The maximum atomic spin moment and maximum gap near the Fermi level of point defects in crystals that contain oxygen

For each of 14 point defects in crystals that contain oxygen, the table gives the maximum atomic spin moment and maximum gap near the Fermi level, computed with HSE06 using the VASP code. The crystal structures had already been relaxed with PBEsol before these calculations were made.

```
crystal     crystal structure                                                                  defect  max. spin moment of an atom (μB)  max. gap near the Fermi level (eV)
HfO2                 P4_2/nmc                                              Er-doped, cell of 24 atoms                               3.4                                 3.8
NiO                      R-3m                                              Si-doped, cell of 64 atoms                               1.6                                 2.1
HfTi2VO8                   Pm                                               W-doped, cell of 24 atoms                               1.4                                 2.1
Li2NbCo3O8             P6_3mc                                              Ni-doped, cell of 28 atoms                               0.9                                 1.6
ZrHfO4                   C2/m                                            Hf vacancy, cell of 35 atoms                               0.7                                 3.0
TiO2                     Pbcn                                            Ti vacancy, cell of 23 atoms                               0.7                                 1.7
BaSrTi2O6                I4mm                                                                 8.33% N                               0.6                                 1.2
MgZnO2                  I-42d  Mg vacancy, +0.75% biaxial strain in the (001) plane, cell of 31 atoms                               0.4                                 1.8
Ba2SrTi3O9               Amm2                                            Ba vacancy, cell of 29 atoms                               0.4                                 2.7
ScNbSi2O8               I-4m2                       Nb-on-Si antisite (site 2 of 2), cell of 36 atoms                               0.3                                 4.0
Ga2CuAgO4               P-6m2                                            Ga vacancy, cell of 31 atoms                               0.3                                 0.7
Ta2O5                    Pmmn                                                                  25% Hf                               0.3                                 2.2
TaVO5                    Pnma                                              Zr-doped, cell of 28 atoms                               0.2                                 2.2
AlGaO3                      –                                       Hg-doped, sheet, cell of 35 atoms                               0.2                                 2.4
```

Those 3 crystals that contain hafnium come out at 1.8 μB for the mean maximum atomic spin moment, and the remaining crystals at 0.5 μB. In this table, the maximum gap near the Fermi level does not rise or fall in any consistent way with the maximum atomic spin moment.